The table holds lattice parameter b and lattice parameter c for 11 crystals of space group P2_1/c that contain oxygen. The values come from vdW-DF-cx calculations run in SIESTA.

```
crystal,b (Å),c (Å)
Na2ZnO2,6.0203,5.76
ZrHfO4,4.8419,5.82
TiO2,4.8899,5.00
ZrGeO4,4.9637,5.07
Li2ZnO2,5.7687,5.13
ZrO2,5.2570,5.27
SnSiO4,4.6019,5.31
SiGeO4,4.3515,5.15
HfSiO4,4.5742,5.30
GeSnO4,4.9796,4.99
TiSiO4,4.4063,5.18
```

Lattice parameter c ranges from 4.99 Å for GeSnO4 to 5.82 Å for ZrHfO4. In this table, lattice parameter b and lattice parameter c show no clear relation. Averaged over the 3 crystals that contain germanium, the lattice parameter c is 5.07 Å. For the remaining crystals it is 5.35 Å.